**Calculated product of resistivity and mean free path, mean nearest-neighbour distance and formation energy of crystals that contain iridium**

In the table, calculated values of the product of resistivity and mean free path, mean nearest-neighbour distance and formation energy are given for 15 crystals that contain iridium. The calculations were performed with Quantum ESPRESSO at the PBEsol level. Unlike the other quantities, the mean atomic mass follows from the composition alone and was not obtained from the calculations.

| crystal | resistivity × mean free path (×10⁻¹⁶ Ω m²) | mean nearest-neighbour distance (Å) | formation energy (eV/atom) | mean atomic mass (u) |
|---|---|---|---|---|
| Ir2N (antifluorite) | 6.7 | 2.30 | 1.400 | 133 |
| PtIr3 (Cu3Au type) | 3.6 | 2.72 | 0.093 | 193 |
| CoIr (R-3m) | 4.1 | 2.57 | 0.061 | 126 |
| IrRu (R-3m) | 4.0 | 2.66 | −0.005 | 147 |
| IrRu3 (P-6m2) | 5.2 | 2.63 | −0.029 | 124 |
| CdIrSi3 (I4mm) | 12.0 | 2.51 | −0.170 | 78 |
| AlIrWMo (Pmmm) | 12.1 | 2.61 | −0.255 | 125 |
| RhIrWMo (Pmmm) | 7.8 | 2.73 | −0.260 | 144 |
| PtIrWMo (Pmmm) | 9.0 | 2.72 | −0.293 | 167 |
| TiAgIr2 (P4/mmm) | 10.0 | 2.72 | −0.306 | 135 |
| IrMo (Pmma) | 6.6 | 2.70 | −0.342 | 144 |
| CaIrSi3 (I4mm) | 15.5 | 2.49 | −0.681 | 63 |
| TiAlCoIr (P4mm) | 17.3 | 2.54 | −0.719 | 82 |
| IrO2 (rutile) | 11.8 | 1.96 | −0.883 | 75 |
| YIr2Si2 (I4/mmm) | 16.0 | 2.53 | −1.126 | 106 |

Among the crystals listed, the product of resistivity and mean free path is largest for TiAlCoIr, at 17.3 ×10⁻¹⁶ Ω m², and smallest for PtIr3, at 3.6 ×10⁻¹⁶ Ω m². A tendency is observed for the product of resistivity and mean free path to be smaller where the formation energy is higher. Not every pair fits. For CdIrSi3 the formation energy is −0.170 eV/atom and the product of resistivity and mean free path is 12.0 ×10⁻¹⁶ Ω m². For IrMo they are −0.342 eV/atom and 6.6 ×10⁻¹⁶ Ω m². The product of resistivity and mean free path of CdIrSi3 is larger, although its formation energy is higher. For Ir2N relative to IrRu, too, the tendency is not observed. With 1.400 eV/atom against −0.005 eV/atom, the formation energy of Ir2N is higher, whereas its product of resistivity and mean free path of 6.7 ×10⁻¹⁶ Ω m² is larger than the value of 4.0 ×10⁻¹⁶ Ω m² found for IrRu. The mean product of resistivity and mean free path is 14.5 ×10⁻¹⁶ Ω m² for the 3 crystals that contain silicon and 8.2 ×10⁻¹⁶ Ω m² for those that do not.